## Elastic constant C33 and minimum optical phonon frequency computed for crystals of space group P3m1

This table holds elastic constant C33 and minimum optical phonon frequency for 13 crystals of space group P3m1, each obtained from MACE-MPA-0 calculations run in MACE.

\begin{tabular}{lrr}
\hline
crystal & C33 (GPa) & min. optical phonon at Γ (cm⁻¹) \\
\hline
CoNiCu & 333.1 & 105.17 \\
LaGdSO2 & 178.2 & 97.82 \\
Mg2HgS3 & 86.9 & 22.94 \\
Hg6TeSe2S3 & 73.2 & 15.19 \\
GeSnPbC & 79.5 & 33.89 \\
HfRuN & 293.1 & 62.84 \\
HgPbS2 & 38.9 & 16.14 \\
WMoSiC & 334.5 & 101.81 \\
In4Ni3Cu3Ag2 & 119.2 & 13.88 \\
Cd3HgSeS3 & 81.6 & 25.54 \\
InAgSO & 101.1 & 15.74 \\
LaLuY2O6 & 161.0 & 61.61 \\
SnPb3C4 & 187.6 & 42.58 \\
\hline
\end{tabular}

WMoSiC has the highest elastic constant C33 in the table, 334.5 GPa, and HgPbS2 the lowest, 38.9 GPa. Where the elastic constant C33 is higher, the minimum optical phonon frequency is usually higher too.

In4Ni3Cu3Ag2 and GeSnPbC go against this: In4Ni3Cu3Ag2 has the higher elastic constant C33 (119.2 GPa against 79.5 GPa), yet its minimum optical phonon frequency is lower, 13.88 cm⁻¹ against 33.89 cm⁻¹. Another case is InAgSO against Cd3HgSeS3. The elastic constant C33 is 101.1 GPa for InAgSO and 81.6 GPa for Cd3HgSeS3, so InAgSO has the higher elastic constant C33. Its minimum optical phonon frequency, however, is lower, at 15.74 cm⁻¹ compared with 25.54 cm⁻¹ for Cd3HgSeS3. For the remaining entries the mean elastic constant C33 is 198.6 GPa, against 70.2 GPa for the 4 that contain mercury.